## Table of maximum zone-centre phonon frequency without LO shift and lattice parameter a: crystals of space group Pmm2 that contain phosphorus

This table collects 7 crystals of space group Pmm2 that contain phosphorus. Their maximum zone-centre phonon frequency without LO shift and lattice parameter a were calculated with VASP 6.6.1 at the r2SCAN level.

| crystal | max. phonon at Γ, no LO shift (cm⁻¹) | a (Å) |
|---|---|---|
| BaPbPBr | 268.8 | 4.2641 |
| SrPbPBr | 283.4 | 4.2008 |
| CaPbPBr | 300.6 | 4.1168 |
| GaIn3As3P | 320.6 | 4.2011 |
| GaIn3As2P2 | 332.0 | 4.1533 |
| AlIn3As2P2 | 377.1 | 4.1547 |
| TaNb3P4 | 394.7 | 3.3232 |

The lattice parameter a mostly runs against the maximum zone-centre phonon frequency without LO shift: when the maximum zone-centre phonon frequency without LO shift is higher, the lattice parameter a is usually smaller. The trend does not hold for AlIn3As2P2 and CaPbPBr. AlIn3As2P2 has a higher maximum zone-centre phonon frequency without LO shift than CaPbPBr (377.1 cm⁻¹ and 300.6 cm⁻¹). Its lattice parameter a of 4.1547 Å is still larger than the 4.1168 Å of CaPbPBr. The highest maximum zone-centre phonon frequency without LO shift in this set belongs to TaNb3P4 (394.7 cm⁻¹). The lowest belongs to BaPbPBr (268.8 cm⁻¹).